Calculated Debye temperature and longitudinal speed of sound for crystals that contain germanium

Here we have 14 crystals that contain germanium, and the table gives their Debye temperature and longitudinal speed of sound as we calculate them with PET-OMAD-S in UPET. We don't compute the mean atomic mass. It follows directly from the chemical formula.

```
crystal          structure  mean atomic mass (u)  elastic Debye temperature (K)  longitudinal speed of sound (km/s)
HfNiGe        half-Heusler                   103                            344                                 4.8
GeSn4C                P3m1                    93                            192                                 3.6
TiWSiGe               Pmm2                    83                            365                                 5.3
Zn2GeSnAs4              Pc                    78                            282                                 4.4
VW2Si4Ge2             C2/m                    75                            553                                 6.5
Si3Ge4Pb              Pmm2                    73                            291                                 4.6
Si5Ge5Sn2               Cm                    62                            327                                 5.1
Si3Ge7                 R3m                    59                            366                                 5.3
HfSi5Ge5C               Cm                    58                            335                                 5.3
Si3Ge5               P-43m                    56                            382                                 5.5
Li4Cd2GeSnS8            Pm                    44                            259                                 4.2
Si8GeSn                R3m                    42                            427                                 6.4
ZrGeO4               I-4m2                    38                            475                                 7.0
GeO2                  Pa-3                    35                            766                                 8.3
```

Longitudinal speed of sound and Debye temperature tend to move together here: a higher longitudinal speed of sound usually comes with a higher Debye temperature. Take Si5Ge5Sn2 and HfNiGe. The longitudinal speed of sound of Si5Ge5Sn2 is higher, 5.1 km/s against 4.8 km/s, but its Debye temperature, 327 K, is lower than that of HfNiGe, 344 K.

These calculations do not tell us whether all of these crystals can be made, and some of them exist only on paper.